## A computational survey of minimum direct gaps in crystals that contain magnesium

For 7 crystals that contain magnesium, the minimum direct gaps given below were computed with GPAW at the GLLB-SC level. Prior to these calculations, all structures had been relaxed using PBE. Values of the mean atomic mass follow from the formula of each crystal and are not calculation results.

\begin{tabular}{lrr}
\hline
crystal & minimum direct gap (eV) & mean atomic mass (u) \\
\hline
Mg3Se2S (P3m1) & 5.0 & 43.82 \\
MgTi2O5 (Cmcm) & 5.0 & 25.00 \\
CaMgHN (I4\_1md) & 3.9 & 19.85 \\
MgZn5S6 (Cm) & 3.8 & 45.30 \\
BaMgTeSe (R3m) & 3.6 & 92.05 \\
MgHgS2 (R3m) & 1.8 & 72.25 \\
MgHg3Sn2Se8 (C2) & 1.1 & 106.80 \\
\hline
\end{tabular}

With some exceptions, the crystals with a higher mean atomic mass show a smaller minimum direct gap. This tendency is not without exceptions. Although Mg3Se2S has the higher mean atomic mass (43.82 u against 19.85 u for CaMgHN), its minimum direct gap of 5.0 eV is larger than that of CaMgHN, 3.9 eV.